Each row gives the calculated minimum optical phonon frequency, mean nearest-neighbour distance and maximum zone-centre phonon frequency without LO shift of one of 11 crystals that contain copper (PET-OMat-S, UPET).

| crystal | min. optical phonon at Γ (cm⁻¹) | mean nearest-neighbour distance (Å) | max. phonon at Γ, no LO shift (cm⁻¹) |
|---|---|---|---|
| AlCu8 (I4/mmm) | 139.87 | 2.57 | 284 |
| MnCrInCu (P4mm) | 109.94 | 2.68 | 217 |
| Cu3Ru (C2/m) | 105.66 | 2.50 | 247 |
| Cu2TeSe (P-6m2) | 84.79 | 2.64 | 163 |
| AlIn2Cu3O6 (C2/m) | 75.30 | 1.92 | 668 |
| Al4CuIr5 (P4/mmm) | 61.40 | 2.57 | 424 |
| ScGaCu2Se4 (I-4) | 51.20 | 2.46 | 271 |
| CuAuPt4Sn2 (Amm2) | 35.70 | 2.78 | 172 |
| TiCuRu2 (R3m) | -43.47 | 2.67 | 238 |
| RbKCu2F6 (Fm-3m) | -138.43 | 2.22 | 367 |
| MnCuF4 (Cmmm) | -175.46 | 2.01 | 403 |

Of all entries, AlIn2Cu3O6 has the highest maximum zone-centre phonon frequency without LO shift, at 668 cm⁻¹, while Cu2TeSe has the lowest, at 163 cm⁻¹. In most pairs of crystals, the one with the higher maximum zone-centre phonon frequency without LO shift has the smaller mean nearest-neighbour distance. The trend fails for Al4CuIr5 against ScGaCu2Se4. With the higher maximum zone-centre phonon frequency without LO shift (424 cm⁻¹ against 271 cm⁻¹), Al4CuIr5 has the larger mean nearest-neighbour distance (2.57 Å against 2.46 Å). Averaged over the 3 crystals that contain aluminium, the maximum zone-centre phonon frequency without LO shift is 459 cm⁻¹, against 260 cm⁻¹ for the remainder.

Imaginary phonon frequencies appear in the table with a negative sign. Where they occur, the structure is not stable in this form.